## Results for crystals of space group Cmc2_1 that contain oxygen: effective hole mass and effective electron mass

The following table gives calculated values of the effective hole mass and effective electron mass for 7 crystals of space group Cmc2_1 that contain oxygen. All calculations were carried out with PBE in Quantum ESPRESSO.

| crystal | hole mass (mₑ) | electron mass (mₑ) |
|---|---|---|
| SiAs2O5 | 2.593 | 0.638 |
| Si2P2O | 0.846 | 0.465 |
| Zn3SO2 | 0.472 | 0.155 |
| Si2As2O | 0.735 | 0.432 |
| Ti3N2O3 | 1.802 | 1.386 |
| MgZn2O3 | 0.772 | 0.238 |
| Ge2N2O | 1.520 | 0.314 |

In most cases, a crystal with a larger effective electron mass than another also had a larger effective hole mass. An exception was found in Si2P2O and Ge2N2O. Although the effective electron mass was larger for Si2P2O (0.465 mₑ) than for Ge2N2O (0.314 mₑ), the effective hole mass of Si2P2O was smaller: 0.846 mₑ against 1.520 mₑ.